Below are substitution energy and maximum gap near the Fermi level of 16 tin-doped crystals. All values were calculated with r2SCAN in the unnamed code.

| crystal | crystal structure | defect | substitution energy (eV) | max. gap near the Fermi level (eV) |
|---|---|---|---|---|
| Y2O3 | C2/m | Sn-doped, cell of 30 atoms | 6.9 | 1.8 |
| MgTa2O6 | P4_2/mnm | Sn-doped, cell of 36 atoms | 6.8 | 3.6 |
| ZnSiN2 | Pna2_1 | Sn-doped, cell of 32 atoms | 4.2 | 3.3 |
| AlGa3O6 | R3 | Sn-doped, cell of 40 atoms | 3.5 | 3.5 |
| AlCu2BS4 | I-4 | Sn-doped, cell of 32 atoms | 3.5 | 0.9 |
| MgZn4O5 | I4/mmm | Sn-doped, cell of 50 atoms | 3.0 | 1.1 |
| Al5In2As4P3 | R3m | Sn-doped, cell of 42 atoms | 2.8 | 1.2 |
| Al4SbAsP2 | Pm | Sn-doped, cell of 32 atoms | 2.4 | 0.6 |
| ZrP2S6 | P4_2/m | Sn-doped, cell of 36 atoms | 1.8 | 1.8 |
| InS | – | Sn-doped, sheet, cell of 36 atoms | 1.6 | 1.7 |
| CdP2 | Pna2_1 | Sn-doped, cell of 24 atoms | 1.4 | 1.0 |
| Al6Ge5 | R-3c | Sn-doped, cell of 44 atoms | 1.1 | 0.5 |
| ZnSb | Pbca | Sn-doped, cell of 32 atoms | 0.8 | 0.2 |
| Pb2SeS | P4/mmm | Sn-doped, cell of 32 atoms | 0.5 | 0.3 |
| Ag2GeS3 | Cmc2_1 | Sn-doped, cell of 36 atoms | -0.1 | 0.9 |
| GeTe | R3m | Sn-doped, cell of 54 atoms | -0.4 | 0.6 |

The highest substitution energy belongs to Sn-doped Y2O3 (6.9 eV), the lowest substitution energy to Sn-doped GeTe (-0.4 eV). On the whole, maximum gap near the Fermi level follows substitution energy: the higher the substitution energy, the larger the maximum gap near the Fermi level, with exceptions. Compare Sn-doped AlCu2BS4 and Sn-doped ZrP2S6. Sn-doped AlCu2BS4 has a higher substitution energy (3.5 eV vs 1.8 eV), but its maximum gap near the Fermi level is smaller: 0.9 eV vs 1.8 eV. Substitution energy averages 5.0 eV over the 4 crystals that contain oxygen and 1.6 eV over the remaining ones.

The defect energies are for neutral defects, with atoms exchanged with the pure elements.